Calculations with PBEsol in Quantum ESPRESSO 7.5 gave the maximum zone-centre phonon frequency without LO shift and band gap shown here for 7 crystals of three elements.

| crystal | max. phonon at Γ, no LO shift (cm⁻¹) | band gap (eV) |
|---|---|---|
| ZrBeSi (P6_3/mmc) | 680 | 0.000 |
| NaTlO (P6_3mc) | 421 | 0.872 |
| MgGa2O4 (spinel) | 680 | 3.296 |
| TiNiSi (P-62m) | 439 | 0.000 |
| LiAuS (P6_3/mmc) | 235 | 0.000 |
| CaMgTe2 (P3m1) | 243 | 2.262 |
| Nb2CN (P-3m1) | 729 | 0.000 |

A relation between maximum zone-centre phonon frequency without LO shift and band gap cannot be made out from these values. The maximum zone-centre phonon frequency without LO shift is highest for Nb2CN (729 cm⁻¹) and lowest for LiAuS (235 cm⁻¹).